Single layers, calculated mean nearest-neighbour distance and in-plane Young's modulus

The table lists mean nearest-neighbour distance and in-plane Young's modulus for 17 single layers, calculated with r2SCAN in the unnamed plane-wave code.

\begin{tabular}{lrr}
\hline
crystal & mean nearest-neighbour distance (Å) & in-plane Young's modulus (N/m) \\
\hline
PbI2 & 3.256 & 14.6 \\
PbBr2 & 3.057 & 14.8 \\
PbCl2 & 2.920 & 16.3 \\
GaInTeSe & 2.612 & 53.7 \\
In2SeS & 2.589 & 56.0 \\
Al3Ga2InTe6 & 2.608 & 59.3 \\
Sb2Te3 & 3.036 & 62.0 \\
MnPS3 & 2.150 & 63.5 \\
ZrHf2Se6 & 2.678 & 71.4 \\
ZrHf2Se4S2 & 2.603 & 74.5 \\
Al4Ga2Se3S3 & 2.371 & 80.7 \\
ZrHf2S6 & 2.550 & 82.6 \\
TaSeS & 2.514 & 104.5 \\
TaS2 & 2.473 & 112.6 \\
La2Se2O & 2.652 & 163.6 \\
Y2Se2O & 2.508 & 205.9 \\
BN & 1.443 & 290.7 \\
\hline
\end{tabular}

In-plane Young's modulus ranges from 14.6 N/m for PbI2 to 290.7 N/m for BN. The in-plane Young's modulus is mostly lower where the mean nearest-neighbour distance is larger.

Compare La2Se2O with MnPS3. With 2.652 Å, La2Se2O has the larger mean nearest-neighbour distance (against 2.150 Å), yet its in-plane Young's modulus of 163.6 N/m is higher than the 63.5 N/m of MnPS3. A further exception is ZrHf2Se6 against In2SeS: its mean nearest-neighbour distance is larger (2.678 Å against 2.589 Å), but its in-plane Young's modulus is higher (71.4 N/m against 56.0 N/m). The 3 crystals that contain lead have a mean in-plane Young's modulus of 15.2 N/m. The others average 105.8 N/m.